## Mean nearest-neighbour distance, band gap and surface energy across films with (11-20) faces that contain oxygen

Below you'll find 8 films with (11-20) faces that contain oxygen with their mean nearest-neighbour distance, band gap and surface energy. These are calculated values. The method was PBEsol, run in GPAW.

| crystal | crystal structure | film | mean nearest-neighbour distance (Å) | band gap (eV) | surface energy (J/m²) |
|---|---|---|---|---|---|
| Ti2CO(11-20) | R-3m | 9.0 Å | 2.0595 | 0.000 | 2.8 |
| WO3(11-20) | P6/mmm | 4.9 Å | 1.8115 | 0.000 | 2.0 |
| NaCoO2(11-20) | R-3m | 5.8 Å | 1.9647 | 0.000 | 1.7 |
| NbCuO3(11-20) | R-3c | 7.7 Å | 1.8712 | 0.949 | 0.9 |
| MnZnO2(11-20) | P-6m2 | 5.3 Å | 1.9904 | 0.000 | 0.9 |
| BaMgC2O6(11-20) | R-3m | 7.5 Å | 1.4957 | 3.821 | 0.8 |
| CdO(11-20) | wurtzite | 7.3 Å | 2.1240 | 0.705 | 0.8 |
| LaCuO2(11-20) | R-3m | 9.5 Å | 1.9301 | 1.887 | 0.8 |

Surface energy and band gap mostly move in opposite directions. Where the surface energy is higher, the band gap is usually smaller. NbCuO3(11-20) and CdO(11-20) go against this. NbCuO3(11-20) has the higher surface energy, 0.9 J/m² against 0.8 J/m². Yet its band gap is larger, 0.949 eV against 0.705 eV.